# Calculated bulk modulus, volume per atom and Young's modulus of crystals of four elements

I calculated the bulk modulus, volume per atom and Young's modulus of 10 crystals of four elements with PET-MAD-S 1.6, using UPET 0.3.1, and the values are collected below.

| crystal | structure | bulk modulus (GPa) | volume per atom (Å³) | Young's modulus (GPa) |
|---|---|---|---|---|
| Ta2NbWO8 | P2/m | 255.4 | 11.6 | 271 |
| Ba2HfNbO6 | P4/mmm | 168.0 | 14.2 | 259 |
| MgRu6As2P2 | Amm2 | 200.0 | 14.3 | 206 |
| Sc3Ga4InN8 | P1 | 156.4 | 13.0 | 170 |
| Zr10AlGaPb6 | P-31m | 90.6 | 22.3 | 145 |
| Al2Ga2SbAs3 | C2 | 62.7 | 24.3 | 93 |
| Cd6TeSe2S3 | P4/mmm | 67.0 | 22.5 | 81 |
| AlIn3Sb3As | R3m | 47.9 | 31.7 | 58 |
| Hg2PbTeSe2 | Immm | 49.1 | 27.7 | 51 |
| In2Ag2Te3Se | Pm | 40.5 | 32.5 | 31 |

At the top of the range in bulk modulus is Ta2NbWO8 with 255.4 GPa, at the bottom In2Ag2Te3Se with 40.5 GPa. As a tendency, I see a higher Young's modulus in the crystals whose bulk modulus is higher.

One exception is MgRu6As2P2: its bulk modulus is higher than that of Ba2HfNbO6 (200.0 GPa against 168.0 GPa), yet its Young's modulus is lower (206 GPa against 259 GPa). Split by whether they contain selenium, the crystals give mean bulk moduli of 52.2 GPa (the 3 that do) and 140.1 GPa (the rest).